So what we're looking at is band gap and volume per atom for 9 crystals of space group Cc, all calculated with PBEsol in VASP 6.6.1.

<table>
<tr><th>crystal</th><th>band gap (eV)</th><th>volume per atom (Å³)</th></tr>
<tr><td>NbVO5</td><td>1.99</td><td>11.160</td></tr>
<tr><td>Al2AsP</td><td>1.32</td><td>21.646</td></tr>
<tr><td>HfSi3Ge2N8</td><td>2.99</td><td>12.102</td></tr>
<tr><td>Ge2SnN4</td><td>0.87</td><td>12.428</td></tr>
<tr><td>Ga3As2P</td><td>0.87</td><td>21.758</td></tr>
<tr><td>Cu2GeSe3</td><td>0.00</td><td>21.198</td></tr>
<tr><td>Cd2SeS</td><td>0.75</td><td>26.484</td></tr>
<tr><td>Si5GeSb8</td><td>0.00</td><td>28.375</td></tr>
<tr><td>InAgTeSe</td><td>0.00</td><td>30.055</td></tr>
</table>

The volume per atom spans from 11.160 Å³ for NbVO5 up to 30.055 Å³ for InAgTeSe. There's a tendency here in the other direction. Where the volume per atom is larger, the band gap is usually smaller. If you compare Ga3As2P with Cu2GeSe3, it goes against the trend. Ga3As2P has the larger volume per atom (21.758 Å³ against 21.198 Å³), and still its band gap (0.87 eV) is larger than that of Cu2GeSe3 (0.00 eV).